The table holds maximum gap near the Fermi level, change in volume per atom, substitution energy and maximum atomic spin moment for 6 point defects in crystals that contain gallium. The values come from PBEsol calculations run in the unnamed plane-wave code.

| crystal | crystal structure | defect | max. gap near the Fermi level (eV) | change in volume (%) | substitution energy (eV) | max. spin moment of an atom (μB) |
|---|---|---|---|---|---|---|
| GaInO3 | Cm | Hg-doped, cell of 30 atoms | 0.518 | 0.87 | 4.6 | 0.213 |
| Sc2AlGaO6 | R3 | Zn-doped, cell of 40 atoms | 4.109 | 0.38 | 3.0 | 0.112 |
| YGaO3 | Pnma | Zn-doped, cell of 40 atoms | 3.709 | 0.43 | 3.0 | 0.156 |
| GaN | wurtzite | Fe-doped, cell of 48 atoms | 1.077 | 0.07 | 2.2 | 3.400 |
| AlGaIn2N4 | P2_1 | Fe-doped, cell of 32 atoms | 0.362 | 0.05 | 2.1 | 3.368 |
| MnGa2Se4 | I-4 | Al-doped, cell of 35 atoms | 0.671 | -0.55 | -0.7 | 4.040 |

Change in volume per atom and substitution energy tend to rise together in this table. The highest substitution energy in the table belongs to Hg-doped GaInO3 (4.6 eV), the lowest to Al-doped MnGa2Se4 (-0.7 eV). Mean substitution energy: 3.5 eV for the 3 crystals that contain oxygen, 1.2 eV for the rest.